Log entry, films with (110) faces: surface energy and mean nearest-neighbour distance

We ran EAM calculations in LAMMPS 22 Jul 2025 on 21 films with (110) faces and collected their surface energy and mean nearest-neighbour distance in the table below.

| crystal | crystal structure | film | surface energy (J/m²) | mean nearest-neighbour distance (Å) |
|---|---|---|---|---|
| AuPt(110) | P4/mmm | 7.9 Å | 0.84 | 2.7494 |
| Al(110) | fcc | 17.0 Å | 1.01 | 2.8503 |
| Zr2Cu(110) | I4/mmm | 11.3 Å | 1.27 | 2.7854 |
| NiAu(110) | P4/mmm | 10.4 Å | 1.31 | 2.6181 |
| Fe2CoAu(110) | Pmmm | 8.7 Å | 1.43 | 2.5178 |
| CoAu(110) | P4/mmm | 3.9 Å | 1.44 | 2.5696 |
| Cu2AgPt(110) | Pmm2 | 6.6 Å | 1.60 | 2.5649 |
| CoNiPd2(110) | Pmmm | 8.5 Å | 1.61 | 2.5796 |
| TiTa(110) | CsCl type | 11.6 Å | 1.69 | 2.8186 |
| CoNi2Pd2(110) | I4mm | 5.6 Å | 1.71 | 2.5273 |
| Pt(110) | fcc | 15.2 Å | 1.75 | 2.6734 |
| FeCo(110) | CsCl type | 6.0 Å | 1.76 | 2.4278 |
| CoCu2(110) | C2/m | 9.4 Å | 1.98 | 2.4764 |
| Fe2PdPt(110) | Pmmm | 6.5 Å | 2.00 | 2.5434 |
| Nb(110) | bcc | 9.3 Å | 2.04 | 2.7673 |
| W(110) | bcc | 4.5 Å | 2.29 | 2.6578 |
| NiCu5(110) | P4/mmm | 3.6 Å | 2.31 | 2.5273 |
| WMo(110) | P4/mmm | 9.0 Å | 2.36 | 2.7134 |
| NiCu2(110) | C2/m | 7.4 Å | 2.57 | 2.4793 |
| W2Mo(110) | Cmme | 3.8 Å | 2.88 | 2.6268 |
| Ru(110) | fcc | 8.0 Å | 2.90 | 2.6713 |

As far as this table goes, the surface energy and the mean nearest-neighbour distance are not related in any obvious way. The highest surface energy belongs to Ru(110), with 2.90 J/m², and the lowest surface energy to AuPt(110), with 0.84 J/m².